**Computed maximum zone-centre phonon frequency without LO shift, elastic constant C33 and formation energy of crystals that contain yttrium**

Below are the maximum zone-centre phonon frequency without LO shift, elastic constant C33 and formation energy of 7 crystals that contain yttrium, all calculated with PET-OMat-S+D3(BJ) using UPET.

| crystal | structure | max. phonon at Γ, no LO shift (cm⁻¹) | C33 (GPa) | formation energy (eV/atom) |
|---|---|---|---|---|
| Y2ScInN4 | R3m | 592.3 | 320 | -1.44 |
| YScB2S6 | R-3 | 832.3 | 81 | -1.24 |
| YInN2 | R-3m | 572.0 | 293 | -0.92 |
| YAgTeSe | R3m | 168.9 | 73 | -1.02 |
| Y2Sc3In2N7 | R3m | 607.0 | 336 | -1.39 |
| Y2In3N5 | R-3m | 565.2 | 280 | -0.72 |
| YGa2InN4 | I-4 | 614.7 | 157 | -0.66 |

Of the crystals in the table, YScB2S6 has the highest maximum zone-centre phonon frequency without LO shift, at 832.3 cm⁻¹, and YAgTeSe has the lowest maximum zone-centre phonon frequency without LO shift, at 168.9 cm⁻¹. There is no clear trend linking the formation energy to the maximum zone-centre phonon frequency without LO shift in these results.